# Computed band gaps, crystals that contain oxygen

For 12 crystals that contain oxygen, the table gives the band gaps as calculated with PBEsol in VASP 6.6.1. The crystal structures used here are relaxed beforehand with PBE. The mean atomic mass is not a calculated result. It follows from the formula.

```
crystal    structure  band gap (eV)  mean atomic mass (u)
LiTaO3           R3c            3.6                    47
TaAlO4          Pbcn            3.3                    45
Lu2TaPO8          Cm            2.8                    57
Hf2TiSiO8       Cmm2            2.1                    47
TaBiP4O10         Pc            1.3                    42
Ba2In2O5        Ima2            0.8                    65
GaInCu2O4      P-6m2            0.3                    47
ZrNbPb2O6      Fm-3m            0.0                    69
GeFe2O4       spinel            0.0                    35
CuBiO2          R-3m            0.0                    76
BaYFeCuO5       P4mm            0.0                    47
TiZn2SiO6     P4/mmm            0.0                    30
```

On average, the band gap comes to 2.8 eV for the 4 crystals that contain tantalum and to 0.4 eV for the rest. Across the table, band gap and mean atomic mass vary without a clear pattern between them. These results say nothing about whether every crystal here can actually be made. Some exist only on paper.